This table gives the minimum direct gap, volume per atom, effective electron mass and density for 10 crystals that contain aluminium. The values come from calculations with PBEsol, done in VASP 6.6.1.

| crystal | structure | minimum direct gap (eV) | volume per atom (Å³) | electron mass (mₑ) | density (g/cm³) |
|---|---|---|---|---|---|
| Al2GaN3 | P-3m1 | 3.958 | 8.659 | 0.4 | 5.3 |
| MgAlGa3CdO8 | R3m | 2.529 | 10.770 | 0.3 | 5.5 |
| ScAlGa4In2O12 | P1 | 2.147 | 11.555 | 0.3 | 5.6 |
| La2YAlO6 | P4/mmm | 1.700 | 13.203 | 0.6 | 6.2 |
| Y5AlN6 | P31m | 1.589 | 15.736 | 0.7 | 4.9 |
| Al2Ga3InN6 | P-4m2 | 1.480 | 11.674 | 0.2 | 5.5 |
| AlCuSeS | P-4 | 1.376 | 19.644 | 0.2 | 4.3 |
| AlGaIn2P4 | P-4m2 | 1.261 | 22.689 | 0.1 | 4.1 |
| YAlAg2H8 | I-4 | 0.823 | 9.828 | 0.3 | 4.8 |
| Al2TeC | I-42d | 0.607 | 18.520 | 0.3 | 4.3 |

The table shows a link between the two properties. A higher density mostly comes with a larger minimum direct gap. Compare La2YAlO6 with Al2GaN3. The density is higher for La2YAlO6 (6.2 g/cm³) than for Al2GaN3 (5.3 g/cm³). Still, the minimum direct gap of La2YAlO6 is smaller, at 1.700 eV against 3.958 eV.